# Crystals of four elements: transverse speed of sound and mean nearest-neighbour distance

For 9 crystals of four elements, the transverse speed of sound and mean nearest-neighbour distance were computed at the PET-OMat-S level with UPET 0.3.1. The results are collected in the table.

```
crystal	structure	transverse speed of sound (km/s)	mean nearest-neighbour distance (Å)
Cs3K9In2As6	Pm	1.278	3.15
Hf3TaSiGe	Aem2	2.819	2.71
Cd6Te3SeS2	P31m	1.594	2.67
VWSi2Ge2	Amm2	3.833	2.62
Ti2V2PdSi3	Pm	3.249	2.47
Ni3Pd2IrSi3	Amm2	2.668	2.35
Hf2Ni8AsP3	Amm2	2.842	2.31
TiW2CN2	P-6m2	4.357	2.17
Fe2Co3NiO8	R-3m	3.813	1.94
```

Where the mean nearest-neighbour distance is larger, the transverse speed of sound is, as a rule, lower. This tendency is not followed by VWSi2Ge2 and Hf2Ni8AsP3. Although VWSi2Ge2 has the larger mean nearest-neighbour distance (2.62 Å against 2.31 Å), its transverse speed of sound is higher (3.833 km/s against 2.842 km/s). The transverse speed of sound ranges from 1.278 km/s for Cs3K9In2As6 to 4.357 km/s for TiW2CN2. It cannot be concluded from calculations of this kind that all of these crystals can be made. Some exist only on paper.